**Calculated maximum atomic spin moment and maximum gap near the Fermi level of point defects in crystals that contain gallium**

We calculated the maximum atomic spin moment and maximum gap near the Fermi level of 7 point defects in crystals that contain gallium with HSE06+D3(BJ)-ATM, using the unnamed plane-wave code. The results are given in the table. Before these calculations, the structures were relaxed with PBEsol.

<table>
<tr><th>crystal</th><th>crystal structure</th><th>defect</th><th>max. spin moment of an atom (μB)</th><th>max. gap near the Fermi level (eV)</th></tr>
<tr><td>AlGaCu2O4</td><td>C2/m</td><td>Cd-doped, +2.4% biaxial strain in the (10-10) plane, cell of 32 atoms</td><td>0.188</td><td>1.69</td></tr>
<tr><td>AlGaO3</td><td>Cm</td><td>Ti-doped, cell of 30 atoms</td><td>0.630</td><td>3.09</td></tr>
<tr><td>Sc2Zn2GaInO8</td><td>Cm</td><td>Sc vacancy (site 1 of 2), cell of 27 atoms</td><td>0.727</td><td>1.41</td></tr>
<tr><td>ScGaO3</td><td>R3c</td><td>25% Sn</td><td>0.167</td><td>3.02</td></tr>
<tr><td>ScAl2GaN4</td><td>Pm</td><td>H interstitial, +3% biaxial strain in the (010) plane, cell of 33 atoms</td><td>0.224</td><td>2.79</td></tr>
<tr><td>AlGa3O6</td><td>Cm</td><td>Ga vacancy (site 1 of 3), cell of 29 atoms</td><td>0.677</td><td>3.00</td></tr>
<tr><td>LuGaO3</td><td>Cm</td><td>Ga vacancy (4-fold site), cell of 29 atoms</td><td>0.596</td><td>2.32</td></tr>
</table>

At 0.727 μB, the maximum atomic spin moment of the Sc vacancy in Sc2Zn2GaInO8 is the largest in the set. The maximum atomic spin moment of ScGaO3 with 25% Sn is the smallest, at 0.167 μB. The maximum atomic spin moment shows no clear trend with the maximum gap near the Fermi level. The maximum gap near the Fermi level of ScGaO3 with 25% Sn (3.02 eV) is close to that of the Ga vacancy in AlGa3O6 (3.00 eV). The maximum atomic spin moment, however, is 0.167 μB for ScGaO3 with 25% Sn and 0.677 μB for the Ga vacancy in AlGa3O6.